Mean nearest-neighbour distance and minimum direct gap across crystals of two elements

Here are calculated mean nearest-neighbour distance and minimum direct gap for 16 crystals of two elements. The calculations were done with r2SCAN in GPAW.

| crystal | mean nearest-neighbour distance (Å) | minimum direct gap (eV) |
|---|---|---|
| CdTe (wurtzite) | 2.8330 | 1.2 |
| TiGe (zinc blende) | 2.5191 | 0.5 |
| FeAs2 (Pnnm) | 2.3613 | 0.7 |
| Rh2S3 (R-3c) | 2.3540 | 0.8 |
| CaH2 (P6_3/mmc) | 2.3193 | 2.8 |
| ScF3 (P-3m1) | 2.1028 | 6.4 |
| PbS (zinc blende) | 2.8561 | 1.4 |
| FeSe2 (Pnnm) | 2.3627 | 1.3 |
| Na3P (Fm-3m) | 2.9992 | 1.3 |
| Li2Se (Pn-3m) | 2.3870 | 3.2 |
| Si11Sn (Pmm2) | 2.3743 | 0.5 |
| Fe2Ge3 (P-4c2) | 2.3068 | 0.3 |
| SnO2 (C222_1) | 1.9209 | 2.9 |
| CdS (rock salt) | 2.7259 | 2.4 |
| PbF2 (fluorite) | 2.5608 | 5.0 |
| InI (zinc blende) | 3.3850 | 2.4 |

I looked for a link between minimum direct gap and mean nearest-neighbour distance here and did not find a clear one.